**Crystals that contain tantalum: shear modulus, density of states near the Fermi level, volume per atom and Debye temperature**

The table lists 15 crystals that contain tantalum with their shear modulus, density of states near the Fermi level, volume per atom and Debye temperature. Every value comes from my r2SCAN calculations in the unnamed code.

```
crystal            shear modulus (GPa)  DOS within 0.2 eV of the Fermi level (states/eV per atom)  volume per atom (Å³)  elastic Debye temperature (K)
TaNbMo (P3m1)                       59                                                        0.9                17.134                          289.4
TaNb2Ru3 (P4/mmm)                   63                                                        1.0                15.810                          311.4
Ta4NbMo (C2/m)                      66                                                        1.0                17.616                          276.9
Ta2Al5Rh (P4/mmm)                   83                                                        0.5                15.585                          427.7
Ti2TaAl5 (P4/mmm)                   87                                                        0.5                15.920                          527.9
TaAlCoRu (P4mm)                    102                                                        0.5                13.781                          420.7
TaSiC2 (R3m)                       105                                                        0.4                12.260                          525.8
TaW3 (P4_2/mmc)                    110                                                        0.6                16.589                          320.6
TaRuWMo (F-43m)                    125                                                        0.7                15.664                          384.9
Ta2NbVC2 (P3m1)                    130                                                        0.3                13.173                          479.8
TaW7 (P-4m2)                       131                                                        0.4                16.358                          348.3
TaMo2N3 (R32)                      197                                                        0.5                10.322                          641.1
TiTaCN (P4/mmm)                    206                                                        0.3                10.346                          680.0
TaNb2C3 (P-3m1)                    220                                                        0.3                11.205                          692.5
TiTaNb2C4 (I-4m2)                  225                                                        0.3                10.955                          750.0
```

There is a loose tendency for crystals with a higher density of states near the Fermi level to have a lower shear modulus. TaRuWMo and Ta2Al5Rh don't fit the trend. Although TaRuWMo has the higher density of states near the Fermi level (0.7 states/eV per atom versus 0.5 states/eV per atom), its shear modulus is higher: 125 GPa against 83 GPa. A further case is TaMo2N3 compared with TaSiC2. With 0.5 states/eV per atom against 0.4 states/eV per atom, TaMo2N3 has a higher density of states near the Fermi level, though its shear modulus is higher, at 197 GPa for TaMo2N3 and 105 GPa for TaSiC2. For the 5 crystals that contain carbon I get a mean shear modulus of 177 GPa, against 102 GPa for all the others.